We calculated the electron affinity, surface energy, band gap and ionisation energy of 13 films with (001) faces with PBE. The calculations were run in VASP, and the results are collected in the table below.

```
crystal	crystal structure	film	electron affinity (eV)	surface energy (J/m²)	band gap (eV)	ionisation energy (eV)
CaMgH4(001)	P2_1/m	12.0 Å	2.2	0.191	2.76	4.9
MoSBr(001)	F-43m	15.1 Å	4.4	0.246	0.53	4.9
BaWO4(001)	I4_1/a	9.7 Å	2.5	0.339	4.49	6.9
CdAs(001)	Pbca	12.3 Å	4.1	0.345	0.38	4.5
MgS(001)	rock salt	7.8 Å	2.8	0.417	2.74	5.6
GeSnO4(001)	I4_1/a	8.2 Å	6.7	0.556	1.08	7.8
MnMoO4(001)	P2/c	9.9 Å	4.8	0.624	0.86	5.7
LiInO2(001)	I4_1/amd	4.8 Å	4.6	0.734	0.63	5.3
MgO(001)	rock salt	4.2 Å	2.0	0.892	3.30	5.3
YN(001)	rock salt	9.8 Å	2.9	0.987	0.28	3.2
LuN(001)	rock salt	14.3 Å	3.1	1.150	0.22	3.3
HfO2(001)	P2_1/c	10.5 Å	2.9	1.368	4.29	7.2
MgTa2O6(001)	P4_2/mnm	18.5 Å	4.7	1.941	2.75	7.5
```

Of the crystals listed, BaWO4(001) has the largest band gap, at 4.49 eV, and LuN(001) has the smallest band gap, at 0.22 eV. Broadly, the band gap follows the ionisation energy: a higher ionisation energy mostly goes with a larger band gap. GeSnO4(001) and MgO(001) show an exception. The ionisation energy is higher for GeSnO4(001) (7.8 eV, against 5.3 eV for MgO(001)), yet the band gap of GeSnO4(001) is smaller: 1.08 eV against 3.30 eV. For the 4 crystals that contain magnesium, the mean band gap comes to 2.89 eV. The remaining crystals give a mean of 1.42 eV.